# Calculated outward shift of the neighbours and defect formation energy: point defects in crystals that contain oxygen

The following 11 point defects in crystals that contain oxygen are listed with their outward shift of the neighbours and defect formation energy, as calculated in MACE 0.3.16 with MACE-MPA-0.

| crystal | crystal structure | defect | mean outward shift of neighbours (Å) | defect formation energy (eV) |
|---|---|---|---|---|
| ZrHf3O8 | I-42m | Hf vacancy (site 1 of 2), cell of 23 atoms | 0.29 | 15.9 |
| HgSnCO | R3m | Hg vacancy, cell of 63 atoms | 0.23 | 1.1 |
| LiInO | P4/mmm | In-on-Li antisite, cell of 24 atoms | 0.03 | 1.4 |
| CaCuO2 | P4/mmm | Cu vacancy, cell of 31 atoms | 0.10 | 1.0 |
| MgZn2CdO4 | P3m1 | O vacancy (next to 1 Mg and 3 Zn), cell of 31 atoms | 0.25 | 4.6 |
| Si3GeO8 | P2/m | Ge vacancy, cell of 47 atoms | 0.06 | 9.9 |
| Ti3GeO8 | Pm | O vacancy (site 4 of 8), cell of 23 atoms | 0.14 | 3.8 |
| TaAsO5 | P4/nmm | Ta vacancy, cell of 27 atoms | -0.01 | 18.2 |
| YZnAsO | P4/nmm | O vacancy, cell of 31 atoms | 0.17 | 5.8 |
| Mg4ZnO5 | C2/m | Zn-on-Mg antisite (site 2 of 2), cell of 30 atoms | 0.03 | 2.8 |
| BaZrO3 | cubic perovskite | O vacancy, cell of 39 atoms | 0.07 | 5.8 |

Of the crystals listed, the Ta vacancy in TaAsO5 has the highest defect formation energy and the Cu vacancy in CaCuO2 the lowest. No clear connection between defect formation energy and outward shift of the neighbours is apparent here.